**Crystals of space group P-6: volume per atom, density and formation energy**

Using Quantum ESPRESSO and the PBEsol method, we computed the volume per atom, density and formation energy for 8 crystals of space group P-6, and the table gathers them in one place. Unlike the other columns, the mean atomic mass requires no calculation of the crystal. The formula alone fixes it.

| crystal | volume per atom (Å³) | density (g/cm³) | mean atomic mass (u) | formation energy (eV/atom) |
|---|---|---|---|---|
| Ta2Pt6Si | 15.345 | 18.76 | 173.4 | −0.525 |
| Ta3Al3As8 | 23.663 | 6.13 | 87.4 | 0.098 |
| Ta2VN3 | 10.474 | 12.02 | 75.8 | −1.291 |
| TaNbC2 | 11.934 | 10.36 | 74.5 | −0.123 |
| Ta2Nb2RuMoN6 | 11.054 | 10.38 | 69.1 | −0.754 |
| Nb3Al3As8 | 23.049 | 4.94 | 68.5 | 0.044 |
| V3Al3As8 | 22.534 | 4.39 | 59.5 | 0.092 |
| NbAlN2 | 10.568 | 5.81 | 37.0 | −0.988 |

No crystal here exceeds Ta3Al3As8 in formation energy, which reaches 0.098 eV/atom, and none falls below Ta2VN3, at −1.291 eV/atom. There is a general tendency in the table for a larger volume per atom to go along with a higher formation energy. The tendency does not hold everywhere. Compared with TaNbC2, Ta2Pt6Si has a larger volume per atom (15.345 Å³ against 11.934 Å³) but a lower formation energy (−0.525 eV/atom against −0.123 eV/atom). In the series V3Al3As8 0.092 eV/atom, Nb3Al3As8 0.044 eV/atom, Ta3Al3As8 0.098 eV/atom, only one element changes, moving down a group of the periodic table, but the formation energy does not rise or fall consistently.